This report covers 11 crystals that contain cerium. Their mean nearest-neighbour distance and formation energy were obtained from MACE-MPA-0 calculations carried out with MACE 0.3.16. The mean atomic mass is included for reference and is simply worked out from the formula of each crystal.

```
crystal        structure  mean atomic mass (u)  mean nearest-neighbour distance (Å)  formation energy (eV/atom)
CePdSn      half-Heusler                121.75                                2.932                     -0.8153
CeIr5             P6/mmm                183.54                                2.725                     -0.3505
Ce2NiSi3           P-6m2                 70.53                                2.588                     -0.7327
CeRh2P2           P4/nmm                 81.58                                2.529                     -1.1401
CeAlNi4             Cmmm                 66.98                                2.503                     -0.4959
CeHfN2            P4/mmm                 86.66                                2.402                     -1.5635
CeRuPO            P4/nmm                 72.04                                2.337                     -2.1210
Ba2CeTiO6         P4/mmm                 55.86                                2.231                     -3.2092
CeGdCuO4            Cmcm                 60.70                                2.177                     -2.8446
BaNaCeAsO6         F-43m                 47.14                                2.124                     -2.4578
CeGa3B3              R3m                 54.53                                1.988                      0.1441
```

Most crystals with a larger mean nearest-neighbour distance also show a higher mean atomic mass, but this holds as a tendency rather than a rule. Compare Ce2NiSi3 with CeHfN2. Although Ce2NiSi3 has a larger mean nearest-neighbour distance (2.588 Å versus 2.402 Å), its mean atomic mass is lower (70.53 u versus 86.66 u). The mean nearest-neighbour distance spans the range from 1.988 Å for CeGa3B3 to 2.932 Å for CePdSn.